We calculated density of states near the Fermi level, maximum atomic spin moment and degree of spin polarisation near the Fermi level for 8 crystals that contain cobalt with PBE. FLEUR was used for all runs. The results are listed below.

```
crystal,DOS within 0.2 eV of the Fermi level (states/eV per atom),max. spin moment of an atom (μB),degree of spin polarisation (%)
Fe3Co3Pt2 (P-4m2),0.97,2.84,59.7
FeCo2Ni (C2/m),1.06,2.65,70.4
Al5Co3Ir2 (P-6m2),0.99,1.76,0.1
AlCo (Pmm2),0.73,1.30,40.2
CoNi2Sn (F-43m),1.45,1.07,60.0
ZnCo3N (Pm-3m),0.86,0.99,32.1
Co3InN (Pm-3m),0.57,0.97,38.8
TiCo2 (cubic Laves),1.39,0.69,25.6
```

For CoNi2Sn the density of states near the Fermi level is 1.45 states/eV per atom, the highest value here. For Co3InN it is 0.57 states/eV per atom, the lowest value. No clear link between the density of states near the Fermi level and the degree of spin polarisation near the Fermi level is seen here.